Values of substitution energy and maximum gap near the Fermi level are given for 19 indium-doped crystals. All were obtained from PBEsol calculations performed with Quantum ESPRESSO.

```
crystal,crystal structure,defect,substitution energy (eV),max. gap near the Fermi level (eV)
Ga2AsP,P3m1,"In-doped, cell of 36 atoms",0.495,0.5
Ga6As5P,P3m1,"In-doped, cell of 36 atoms",0.237,0.5
ZnCdTe2,P3m1,"In-doped, cell of 32 atoms",0.919,0.6
Ga3AlAs4,Pmm2,"In-doped, cell of 32 atoms",0.345,0.6
CdGeP2,I-42d,"In-doped, cell of 32 atoms",0.616,0.6
MgZnCdO3,Cm,"In-doped, cell of 36 atoms",0.135,0.6
MgCdSn2P4,I-4,"In-doped, cell of 32 atoms",0.544,0.7
ZnCr2O4,I4_1/amd,"In-doped, cell of 28 atoms",1.784,0.8
MgZn5O6,Cm,"In-doped, cell of 36 atoms",0.729,0.8
ZnSiAs2,I-42d,"In-doped, cell of 32 atoms",1.115,0.9
AlGaAsP,P3m1,"In-doped, cell of 32 atoms",0.546,1.0
GeSn3O8,Cmmm,"In-doped, cell of 24 atoms",2.094,1.0
SiC,wurtzite,"In-doped, cell of 36 atoms",4.273,2.0
ZnGeO3,R-3,"In-doped, cell of 40 atoms",2.766,2.1
BeTeO4,I-4,"In-doped, cell of 30 atoms",3.343,2.3
MgZnSiO4,I2_12_12_1,"In-doped, cell of 28 atoms",1.702,2.5
AlN,P6_3/mmc,"In-doped, cell of 32 atoms",4.332,2.9
Mg4ZnO5,Immm,"In-doped, cell of 50 atoms",2.252,2.9
SrF2,fluorite,"In-doped, cell of 24 atoms",6.245,3.7
```

In general, the substitution energy is higher where the maximum gap near the Fermi level is larger. In-doped MgZnCdO3 and In-doped Ga2AsP are one exception. In-doped MgZnCdO3 has the larger maximum gap near the Fermi level of the two, 0.6 eV compared with 0.5 eV, while its substitution energy, 0.135 eV, is lower than that of In-doped Ga2AsP, 0.495 eV. The mean maximum gap near the Fermi level is 0.7 eV for the 5 crystals that contain phosphorus and 1.7 eV for the rest.

Only neutral defects are treated, and the energies assume that atoms are exchanged with the pure elements.